### Table of ionisation energy and minimum direct gap for films with (110) faces

We computed the ionisation energy and minimum direct gap of 11 films with (110) faces at the PBEsol level in GPAW 26.7.0, and the table gathers the values.

| crystal | crystal structure | film | ionisation energy (eV) | minimum direct gap (eV) |
|---|---|---|---|---|
| Na2Ag5Br7(110) | – | 14 Å, Na at the surface | 4.5 | 1.4 |
| CuCl(110) | zinc blende | 13.1 Å | 5.3 | 1.1 |
| CsRbCl2(110) | P4/mmm | 10.1 Å | 5.8 | 4.6 |
| NaCl(110) | rock salt | 21.8 Å | 6.2 | 4.4 |
| KCl(110) | rock salt | 8.8 Å | 5.9 | 4.5 |
| SrCaSbI(110) | P4/mmm | 13.2 Å | 3.6 | 0.3 |
| MgS(110) | rock salt | 5.5 Å | 4.7 | 0.8 |
| In2SbAs(110) | – | 9 Å, As at the surface | 4.7 | 0.6 |
| SiO2(110) | – | 9 Å, O at the surface | 7.7 | 3.5 |
| In3As2P(110) | C222_1 | 5.7 Å | 4.8 | 1.2 |
| LiAsSe2(110) | C2/m | 10.9 Å | 5.1 | 0.5 |

As a rule, though not a strict one, the minimum direct gap increases along with the ionisation energy. LiAsSe2(110) and Na2Ag5Br7(110) run against this pattern. LiAsSe2(110) has the higher ionisation energy (5.1 eV vs. 4.5 eV), and still its minimum direct gap, 0.5 eV, is smaller than the 1.4 eV found for Na2Ag5Br7(110). The ionisation energy is highest for SiO2(110) (7.7 eV) and lowest for SrCaSbI(110) (3.6 eV).